We calculated density and volume per atom for 9 crystals of space group R3. The method was PET-OMAD-S. The program was UPET. The results are listed below. Unlike the other columns, the mean atomic mass needs no calculation. It is fixed by the formula.

```
crystal     mean atomic mass (u)  density (g/cm³)  volume per atom (Å³)
Si5SnC6                     27.6            4.105                 11.17
Si6GeC                      31.6            3.374                 15.58
InBN2                       38.4            5.231                 12.19
Fe3RuC4                     39.6            7.693                  8.54
LaScAlBiO6                  51.6            6.591                 12.99
ZnHgSn2O6                   59.9            8.088                 12.31
Ga2InSb3                   103.3            5.628                 30.47
Ta3Nb3AlPt                 130.5           12.787                 16.94
Hg6TeSe5                   143.8            8.035                 29.73
```

Where the mean atomic mass is higher, the density is usually higher too. Ga2InSb3 and Fe3RuC4 run against this tendency. The mean atomic mass of Ga2InSb3 is higher, at 103.3 u against 39.6 u. Yet its density is lower, at 5.628 g/cm³ against 7.693 g/cm³. Ga2InSb3 is less dense than Fe3RuC4 despite heavier atoms. The reason is volume. Each atom of Ga2InSb3 occupies 30.47 Å³, and each atom of Fe3RuC4 occupies 8.54 Å³. For the 3 crystals that contain carbon, the density averages 5.057 g/cm³. For all others it averages 7.727 g/cm³.